### Minimum direct gaps for a set of crystals that contain oxygen

Values of minimum direct gaps for 17 crystals that contain oxygen are given below. They were calculated with Quantum ESPRESSO 7.5 at the AM05 level. Relaxation of the structures was done earlier with r2SCAN, not with the method used here. The mean atomic mass needs no calculation. It is fixed by the formula.

| crystal | structure | minimum direct gap (eV) | mean atomic mass (u) |
|---|---|---|---|
| ZrSiO4 | I4_1/amd | 4.877 | 30.55 |
| La2O3 | P-3m1 | 3.979 | 65.16 |
| ZrO2 | Pca2_1 | 3.944 | 41.07 |
| HfSiO4 | I4_1md | 3.329 | 45.10 |
| La2ScAlO6 | Fm-3m | 3.122 | 44.58 |
| Hf3TiO8 | C222 | 3.059 | 59.28 |
| Zr3Hf3N4O6 | Cm | 2.933 | 60.07 |
| LaMgScO4 | I4mm | 2.873 | 38.88 |
| BaTiO3 | R3m | 2.655 | 46.64 |
| BaO2 | Pa-3 | 2.542 | 56.44 |
| TiSi2GeO8 | Immm | 1.635 | 25.39 |
| As2O3 | P-3m1 | 1.612 | 39.57 |
| Bi2O3 | P-3m1 | 1.563 | 93.19 |
| Ge3SnO8 | C2/m | 1.260 | 38.72 |
| ZnCu2O4 | I4_1/a | 0.752 | 36.64 |
| MgZnCd2O4 | P3m1 | 0.267 | 47.31 |
| WMoO6 | P4mm | 0.169 | 46.97 |

We find no clear trend of the minimum direct gap with the mean atomic mass in this set. Compare BaTiO3 (mean atomic mass 46.64 u, minimum direct gap 2.655 eV) with MgZnCd2O4 (mean atomic mass 47.31 u, minimum direct gap 0.267 eV). The mean atomic masses are close, the minimum direct gaps clearly differ. ZrSiO4 has the largest minimum direct gap in the table, at 4.877 eV. WMoO6 has the smallest, at 0.169 eV.